Calculations with HSE06 in the unnamed code give the shear modulus, elastic constant C44 and volume per atom of the 6 crystals of space group R-3m that contain oxygen listed here. Some of the crystals considered here exist only on paper, and calculations like these do not show whether all of them can be made.

| crystal | shear modulus (GPa) | C44 (GPa) | volume per atom (Å³) |
|---|---|---|---|
| LaAgO2 | 26.49 | 10.16 | 19.43 |
| MgHgO2 | 30.71 | 5.05 | 13.43 |
| ScAgO2 | 41.79 | 12.85 | 13.85 |
| AlGaAg2O4 | 55.08 | 15.74 | 11.53 |
| AlGaAu2O4 | 70.04 | 33.71 | 11.58 |
| AlGaCu2O4 | 71.66 | 32.01 | 10.47 |

Of the crystals in the table, LaAgO2 has the largest volume per atom at 19.43 Å³, and AlGaCu2O4 has the smallest, at 10.47 Å³. On the whole, the crystals whose volume per atom is larger are those whose shear modulus is lower. The trend does not hold everywhere. Compared with MgHgO2, ScAgO2 has a larger volume per atom (13.85 Å³ against 13.43 Å³), but its shear modulus is higher (41.79 GPa against 30.71 GPa). Grouping the table shows a mean volume per atom of 11.19 Å³ among the 3 crystals that contain gallium and of 15.57 Å³ among the remainder.